Zinc vacancies in crystals that contain tellurium: defect formation energy, outward shift of the neighbours and maximum shift of a host atom

Each row is one of 8 zinc vacancies in crystals that contain tellurium. The columns give defect formation energy, outward shift of the neighbours and maximum shift of a host atom. Every value was calculated with PET-MAD-S 1.6, using UPET 0.3.1.

```
crystal      crystal structure                                                defect  defect formation energy (eV)  mean outward shift of neighbours (Å)  max. shift of a host atom (Å)
Zn5TeSe3S                 Imm2            Zn vacancy (site 2 of 5), cell of 29 atoms                          2.61                                -0.227                          0.573
Zn2Hg3Te4Se                R3m           Zn vacancy (next to 4 Te), cell of 29 atoms                          2.08                                -0.119                          0.333
ZnCdTe2                    R3m                          Zn vacancy, cell of 27 atoms                          2.35                                -0.089                          0.267
MgZnTe2                   P3m1                          Zn vacancy, cell of 35 atoms                          2.44                                -0.087                          0.229
Zn2TeS                     R3m   Zn vacancy (next to 3 S and 1 Te), cell of 27 atoms                          2.33                                 0.049                          0.218
ZnCdTeSe                  P3m1                          Zn vacancy, cell of 35 atoms                          2.77                                -0.139                          0.204
MgZn5Te3S3                  Pm            Zn vacancy (site 5 of 5), cell of 23 atoms                          2.52                                -0.123                          0.179
Zn2HgTe2Se                P3m1  Zn vacancy (next to 3 Se and 1 Te), cell of 23 atoms                          2.24                                -0.041                          0.169
```

At the top of the defect formation energy range is the Zn vacancy in ZnCdTeSe, with 2.77 eV. At the bottom is the Zn vacancy in Zn2Hg3Te4Se, with 2.08 eV. The trend is negative. A higher defect formation energy usually comes with a smaller outward shift of the neighbours. The Zn vacancy in MgZnTe2 and the Zn vacancy in Zn2Hg3Te4Se form an exception. The Zn vacancy in MgZnTe2 has a higher defect formation energy (2.44 eV against 2.08 eV). Its outward shift of the neighbours is larger all the same (-0.087 Å against -0.119 Å). The Zn vacancy in ZnCdTe2 and the Zn vacancy in Zn2TeS have nearly the same defect formation energy: 2.35 eV and 2.33 eV. Their outward shifts of the neighbours differ clearly: -0.089 Å and 0.049 Å.

Defects are treated as neutral. The reference for exchanged atoms is the pure elements.